Here are 10 point defects in crystals that contain iron, each with its change in volume per atom and distance to the site's neighbours as calculated using SevenNet-0 in SevenNet.

\begin{tabular}{lrrrr}
\hline
crystal & crystal structure & defect & change in volume (\%) & mean distance to neighbours (Å) \\
\hline
BiFeO3 & R3c & Hf-doped, cell of 30 atoms & 2.058 & 2.10 \\
FeCo2Si & Heusler & Ir-doped, cell of 32 atoms & 1.623 & 2.53 \\
Fe2Co3Ni3 & P-4m2 & Al-doped, cell of 32 atoms & 0.770 & 2.54 \\
AlFeNiRu & F-43m & Pt-doped, cell of 32 atoms & 0.503 & 2.58 \\
LuFe2 & cubic Laves & 6.25\% Cu & -0.364 & 2.58 \\
KFe2As2 & I4/mmm & Pt-doped, cell of 25 atoms & 1.261 & 2.58 \\
V6FeNi & Pm-3 & Mn-doped, cell of 32 atoms & -0.157 & 2.60 \\
FeRh & CsCl type & 25\% Mn & 0.655 & 2.62 \\
TiFe2Sn & Heusler & 25\% Co & 0.385 & 2.62 \\
NbFe2 & P6\_3/mmc & 25\% Hf & 2.744 & 2.88 \\
\hline
\end{tabular}

For change in volume per atom, NbFe2 with 25% Hf sits at the upper end of the table with 2.744 % and LuFe2 with 6.25% Cu at the lower end with -0.364 %. The change in volume per atom and the distance to the site's neighbours show no clear relation to each other here.